**Comparison of band gaps across crystals of four elements**

Calculations with PBE in GPAW were carried out for 11 crystals of four elements, and the resulting band gaps are tabulated below. The mean atomic mass is included for reference. It is fixed by the formula and does not come from the calculations.

\begin{tabular}{lrrr}
\hline
crystal & structure & band gap (eV) & mean atomic mass (u) \\
\hline
Li2SnPbI6 & P4/m & 1.13 & 110 \\
Mn3ZnCd2Te6 & P312 & 0.00 & 102 \\
ScFeAu2O4 & P-3m1 & 0.00 & 70 \\
SrZr2PbO6 & I-42m & 3.36 & 57 \\
CoNiSiGe & Pm & 0.00 & 55 \\
NaCu3Ru2S6 & C2/m & 0.00 & 51 \\
NaAgPdH4 & P4/nmm & 0.62 & 34 \\
ZrTiGe2O8 & P2 & 2.56 & 34 \\
NaCa4AsO3 & P-6m2 & 0.84 & 34 \\
ZrNbSi2O8 & P1 & 0.00 & 31 \\
Na2AlGaO4 & P-3m1 & 1.34 & 26 \\
\hline
\end{tabular}

Averaged over the 3 crystals that contain zirconium, the band gap comes to 1.97 eV, against 0.49 eV for the crystals that do not. When the band gap is compared with the mean atomic mass, no consistent pattern is found for these crystals.